### Values of minimum direct gaps in crystals of space group Cmcm

For 11 crystals of space group Cmcm, the minimum direct gaps were calculated with rev-vdW-DF2 in Quantum ESPRESSO 7.5 and are given below. The column for mean atomic mass is derived from the formula alone.

```
crystal    minimum direct gap (eV)  mean atomic mass (u)
O                             1.08                  16.0
Si2O3                         0.76                  20.8
GaB2N3                        2.66                  22.2
AlGa2N3                       1.76                  34.7
YGaBN3                        0.62                  35.2
Ge2O3                         2.45                  38.7
Sn2O3                         1.73                  57.1
Pb3SO6                        2.65                  75.0
Pb2O3                         1.00                  92.5
Sn2SbS2I3                     0.65                 100.5
AgBiTeCl2                     1.57                 103.1
```

Of all entries, the minimum direct gap is largest for GaB2N3, at 2.66 eV, and smallest for YGaBN3, at 0.62 eV. Sorting by minimum direct gap leaves the mean atomic mass without a recognizable pattern.